# Electron affinity, surface energy, ionisation energy and minimum direct gap of films that contain scandium, calculated

Scope: 6 films that contain scandium. Quantities: electron affinity, surface energy, ionisation energy and minimum direct gap. All were calculated with PBEsol in VASP.

| crystal | crystal structure | film | electron affinity (eV) | surface energy (J/m²) | ionisation energy (eV) | minimum direct gap (eV) |
|---|---|---|---|---|---|---|
| ScAlTeC(11-20) | R3m | 11.4 Å | 3.8 | 0.7 | 4.39 | 0.7 |
| Ba3Sc2O6(101) | I4/mmm | 4.0 Å | 1.5 | 0.7 | 4.17 | 3.0 |
| NaLi2Sc3N3Cl3(010) | Cm | 10.0 Å | 2.2 | 1.2 | 4.64 | 2.5 |
| ScNiSb(110) | half-Heusler | 4.3 Å | 3.5 | 1.5 | 3.89 | 0.4 |
| Sc2InN3(100) | C2/m | 14.4 Å | 3.8 | 2.2 | 4.12 | 0.3 |
| ScGaN2(11-20) | R-3m | 4.7 Å | 3.7 | 2.5 | 3.87 | 0.2 |

Crystals with a larger minimum direct gap mostly have a lower surface energy. An exception: NaLi2Sc3N3Cl3(010) has a larger minimum direct gap than ScAlTeC(11-20) (2.5 eV, 0.7 eV), but a higher surface energy (1.2 J/m², 0.7 J/m²). The minimum direct gap ranges from 0.2 eV for ScGaN2(11-20) to 3.0 eV for Ba3Sc2O6(101).